Calculations with r2SCAN+D3(BJ) in VASP gave the volume per atom and minimum direct gap of the 12 crystals of four elements in this table.

| crystal | structure | volume per atom (Å³) | minimum direct gap (eV) |
|---|---|---|---|
| BiSb3Te4Se2 | Cm | 31.4 | 0.25 |
| TiSnSeS3 | P3m1 | 21.9 | 0.41 |
| GaBAsP | R3m | 16.7 | 0.62 |
| GaB3PN3 | P3m1 | 13.1 | 0.78 |
| CuBiSCl2 | Cmcm | 21.3 | 0.80 |
| GaIn2AsP2 | P3m1 | 24.4 | 0.86 |
| TaReMo2S8 | Pmm2 | 17.9 | 1.56 |
| BaCuSeF | P4/nmm | 20.0 | 1.73 |
| LiAg2PS4 | I-42m | 20.7 | 2.16 |
| TeH4CN2 | P2_12_12 | 13.7 | 2.34 |
| AlGa2BN4 | Pmm2 | 12.0 | 2.76 |
| MgCdH4O4 | C2/m | 8.7 | 3.62 |

At 31.4 Å³, the volume per atom of BiSb3Te4Se2 is the largest. At 8.7 Å³, that of MgCdH4O4 is the smallest. Where the minimum direct gap is larger, the volume per atom tends to be smaller. The tendency does not hold for LiAg2PS4 against GaB3PN3. With a minimum direct gap of 2.16 eV against 0.78 eV, LiAg2PS4 still has a volume per atom of 20.7 Å³, which is larger than the 13.1 Å³ of GaB3PN3. Another exception follows from GaIn2AsP2 and GaBAsP. Although GaIn2AsP2 has a larger minimum direct gap (0.86 eV, against 0.62 eV for GaBAsP), its volume per atom is larger: 24.4 Å³ against 16.7 Å³. For the 3 crystals that contain selenium, the mean volume per atom is 24.4 Å³. For the rest it is 16.5 Å³.